Calculated values of density and volume per atom across crystals of space group Pnma

We compute the density and volume per atom of 14 crystals of space group Pnma with MACE-MPA-0, using MACE 0.3.16, and collect the results in the table below. The mean atomic mass does not come from the calculations but follows directly from the formula.

| crystal | density (g/cm³) | mean atomic mass (u) | volume per atom (Å³) |
|---|---|---|---|
| GaAu | 11.9 | 133.35 | 18.6 |
| SrI2 | 4.2 | 113.81 | 45.0 |
| PdSn | 9.4 | 112.56 | 19.9 |
| CsSnBr3 | 4.1 | 98.27 | 39.5 |
| Sr2Sn | 4.3 | 97.98 | 37.8 |
| Pd3P | 9.7 | 87.56 | 15.0 |
| Mg2Hg | 6.4 | 83.07 | 21.6 |
| Ca3Au | 4.0 | 79.30 | 33.0 |
| CoRhAs | 9.9 | 78.92 | 13.2 |
| MnRhSi | 7.4 | 61.98 | 13.8 |
| Co3C | 8.8 | 47.20 | 8.9 |
| VCdO3 | 6.2 | 42.27 | 11.2 |
| YCrO3 | 5.5 | 37.78 | 11.5 |
| YHO2 | 4.1 | 30.48 | 12.3 |

Of all entries, SrI2 shows the largest volume per atom, at 45.0 Å³, while Co3C shows the smallest volume per atom, at 8.9 Å³. A larger volume per atom mostly goes with a higher mean atomic mass in this set. Sr2Sn and GaAu illustrate a departure: the volume per atom is 37.8 Å³ for Sr2Sn and 18.6 Å³ for GaAu, but the mean atomic mass of Sr2Sn (97.98 u) is lower than that of GaAu (133.35 u). The trend also fails for YHO2 relative to Co3C. For YHO2 we obtain a volume per atom of 12.3 Å³ and a mean atomic mass of 30.48 u, and for Co3C the values are 8.9 Å³ and 47.20 u. Thus YHO2 has the larger volume per atom but the lower mean atomic mass. We split the table into the 3 crystals that contain tin and the others. Their mean volume per atom is 32.4 Å³ and 18.6 Å³, respectively.